## Crystals that contain molybdenum: minimum direct gaps

The minimum direct gaps of 16 crystals that contain molybdenum were calculated with rev-vdW-DF2, using CP2K 2026.2, and are collected in the table. Before these calculations, the structures were relaxed with PBE+D3(BJ). The mean atomic mass column is obtained from the formula, not from the calculations.

\begin{tabular}{lrrr}
\hline
crystal & structure & mean atomic mass (u) & minimum direct gap (eV) \\
\hline
WMoTeSe3 & Pmn2\_1 & 107 & 0.91 \\
WMoSe4 & P-6m2 & 99 & 1.34 \\
WMoSe4 & P-3m1 & 99 & 1.33 \\
WMoSe4 & C2/m & 99 & 1.22 \\
Mo5Te3Se7 & Cm & 94 & 1.23 \\
Mo2TeSe3 & P3m1 & 93 & 1.12 \\
W3MoSe4S4 & P-6m2 & 91 & 0.96 \\
W2MoSe3S3 & Cm & 89 & 1.40 \\
MoTeS & P6\_3mc & 85 & 1.29 \\
WMoSe2S2 & Pm & 84 & 1.17 \\
WMo3Se4S4 & P3m1 & 76 & 0.54 \\
W2Mo2TeS7 & P3m1 & 76 & 1.10 \\
W2Mo2SeS7 & Pm & 72 & 1.43 \\
Mo2TeS3 & P-3m1 & 69 & 1.39 \\
NbReMo2S8 & Pm & 61 & 0.92 \\
MoS2 & P6\_3/mmc & 53 & 1.72 \\
\hline
\end{tabular}

Of all the entries, MoS2 has the largest minimum direct gap, at 1.72 eV. The smallest is that of WMo3Se4S4, at 0.54 eV. The minimum direct gap does not follow the mean atomic mass in any evident way in these data. Not every crystal here need be one that can be made, since some exist only on paper, and the calculations do not settle this.